The table lists 11 crystals of space group P-4m2 together with their lattice parameter c, electronic permittivity and birefringence, as calculated with LDA in VASP.

```json
[
  {"crystal": "ScNbO4", "c (Å)": 5.09, "electronic relative permittivity": 6.89, "birefringence, extraordinary less ordinary index": -0.384},
  {"crystal": "YNbO4", "c (Å)": 5.28, "electronic relative permittivity": 6.71, "birefringence, extraordinary less ordinary index": -0.369},
  {"crystal": "LuNbO4", "c (Å)": 5.23, "electronic relative permittivity": 6.63, "birefringence, extraordinary less ordinary index": -0.383},
  {"crystal": "LaTaO4", "c (Å)": 5.62, "electronic relative permittivity": 6.27, "birefringence, extraordinary less ordinary index": -0.176},
  {"crystal": "ScTaO4", "c (Å)": 5.08, "electronic relative permittivity": 6.18, "birefringence, extraordinary less ordinary index": -0.273},
  {"crystal": "YTaO4", "c (Å)": 5.27, "electronic relative permittivity": 5.96, "birefringence, extraordinary less ordinary index": -0.253},
  {"crystal": "LuTaO4", "c (Å)": 5.16, "electronic relative permittivity": 5.88, "birefringence, extraordinary less ordinary index": -0.269},
  {"crystal": "TaAlO4", "c (Å)": 5.05, "electronic relative permittivity": 5.42, "birefringence, extraordinary less ordinary index": -0.286},
  {"crystal": "ZrHfO4", "c (Å)": 5.10, "electronic relative permittivity": 5.39, "birefringence, extraordinary less ordinary index": -0.101},
  {"crystal": "AlBN2", "c (Å)": 4.10, "electronic relative permittivity": 4.77, "birefringence, extraordinary less ordinary index": 0.005},
  {"crystal": "Hf4TiSi2SnO16", "c (Å)": 6.22, "electronic relative permittivity": 4.41, "birefringence, extraordinary less ordinary index": 0.134}
]
```

As a rough rule here, the higher the electronic permittivity, the lower the birefringence. The trend does not hold for LaTaO4 compared with TaAlO4. With 6.27 against 5.42, LaTaO4 has the higher electronic permittivity, but its birefringence of -0.176 is higher than that of TaAlO4, which is -0.286.

Averaged over the 3 crystals that contain niobium, the electronic permittivity is 6.74. The other crystals average 5.54. In the series ScTaO4 6.18, YTaO4 5.96, LaTaO4 6.27, the steps down the group do not push the electronic permittivity consistently one way.